The table lists linear thermal expansion coefficient at 300 K, elastic constant C44 and Young's modulus for 9 crystals that contain silicon, calculated with PET-OMAD-S in UPET 0.3.1.

\begin{tabular}{lrrrr}
\hline
crystal & structure & linear thermal expansion at 300 K (×10⁻⁶/K) & C44 (GPa) & Young's modulus (GPa) \\
\hline
SrAlSiH & P3m1 & 15.6 & 43.5 & 96 \\
Ni4Si3Ge & R3 & 14.8 & 25.7 & 99 \\
PtSi2 & fluorite & 10.4 & 27.2 & 67 \\
TiSiSe & P4/nmm & 10.2 & 86.2 & 192 \\
TiPtSi & half-Heusler & 6.4 & 86.9 & 182 \\
ZrPtSi & half-Heusler & 6.4 & 67.2 & 156 \\
VCoSi & half-Heusler & 6.1 & 103.4 & 261 \\
SiSn & P3m1 & 4.2 & 24.3 & 72 \\
Si3Ge & P-4m2 & 2.7 & 59.6 & 121 \\
\hline
\end{tabular}

A higher Young's modulus mostly goes with a higher elastic constant C44. Exceptions exist, among them Ni4Si3Ge and SrAlSiH. The Young's modulus of Ni4Si3Ge is higher (99 GPa versus 96 GPa), while its elastic constant C44 is lower (25.7 GPa versus 43.5 GPa).